**Volume per atom and maximum zone-centre phonon frequency without LO shift of crystals of space group Cmmm**

Below are volume per atom and maximum zone-centre phonon frequency without LO shift of 8 crystals of space group Cmmm. All values come from PET-OMat-S calculations in UPET.

| crystal | volume per atom (Å³) | max. phonon at Γ, no LO shift (cm⁻¹) |
|---|---|---|
| HfTiN | 14.0 | 574.22 |
| HfMoS4 | 20.9 | 412.53 |
| AgRe | 16.2 | 176.48 |
| ZrCr3N4 | 9.8 | 604.25 |
| ZrVSi2 | 15.6 | 371.39 |
| GdGa2Cu | 19.1 | 245.73 |
| HfV3O8 | 10.9 | 777.87 |
| MgAl3 | 17.8 | 314.89 |

Of the crystals listed, HfMoS4 has the largest volume per atom (20.9 Å³) and ZrCr3N4 the smallest volume per atom (9.8 Å³). Crystals with a higher maximum zone-centre phonon frequency without LO shift mostly have a smaller volume per atom. HfMoS4 departs from this. Its maximum zone-centre phonon frequency without LO shift is higher than that of AgRe (412.53 cm⁻¹ against 176.48 cm⁻¹), yet its volume per atom is larger (20.9 Å³ against 16.2 Å³).